**Calculated defect formation energy, maximum shift of a host atom and outward shift of the neighbours of point defects in crystals that contain zinc**

This table holds calculated defect formation energy, maximum shift of a host atom and outward shift of the neighbours for 10 point defects in crystals that contain zinc. The calculations used MACE-MPA-0 as implemented in MACE.

\begin{tabular}{lrrrrr}
\hline
crystal & crystal structure & defect & defect formation energy (eV) & max. shift of a host atom (Å) & mean outward shift of neighbours (Å) \\
\hline
MgZn3O4 & I-42m & Zn vacancy (site 2 of 2), cell of 31 atoms & 4.5 & 0.176 & 0.175 \\
Zn2TeSe & R3m & Te-on-Se antisite, cell of 28 atoms & 0.4 & 0.145 & 0.128 \\
HfZn2 & cubic Laves & Hf-on-Zn antisite, cell of 24 atoms & 1.3 & 0.096 & 0.092 \\
Zn2Ni2SbAs & P4mm & Sb vacancy, cell of 23 atoms & 1.4 & 0.142 & 0.090 \\
Mg4ZnO5 & C2/m & Zn-on-Mg antisite (site 2 of 2), cell of 30 atoms & 2.8 & 0.034 & 0.028 \\
ZnAl2Ga2Pt & R3m & Ga vacancy (4-fold site), cell of 23 atoms & 1.2 & 0.178 & -0.088 \\
ZnHgSeS & P3m1 & S vacancy (site 2 of 4), cell of 47 atoms & 1.2 & 1.958 & -0.165 \\
Zn4CdO5 & Cm & O vacancy (site 3 of 5), cell of 29 atoms & 3.3 & 0.394 & -0.221 \\
Zn2Cd5Se6S & R3m & Cd vacancy (site 5 of 5), cell of 41 atoms & 2.4 & 0.270 & -0.223 \\
Zn3SeS2 & R3m & Se vacancy, cell of 23 atoms & 3.5 & 0.548 & -0.228 \\
\hline
\end{tabular}

In most cases, the outward shift of the neighbours is smaller where the maximum shift of a host atom is larger. The Zn vacancy in MgZn3O4 has a larger maximum shift of a host atom than the Zn-on-Mg antisite in Mg4ZnO5 (0.176 Å against 0.034 Å). Its outward shift of the neighbours is nevertheless larger: 0.175 Å against 0.028 Å. The Se vacancy in Zn3SeS2 sits at the bottom in outward shift of the neighbours with -0.228 Å. The Zn vacancy in MgZn3O4 sits at the top with 0.175 Å.

The defects considered are neutral, and atoms are exchanged with the pure elements.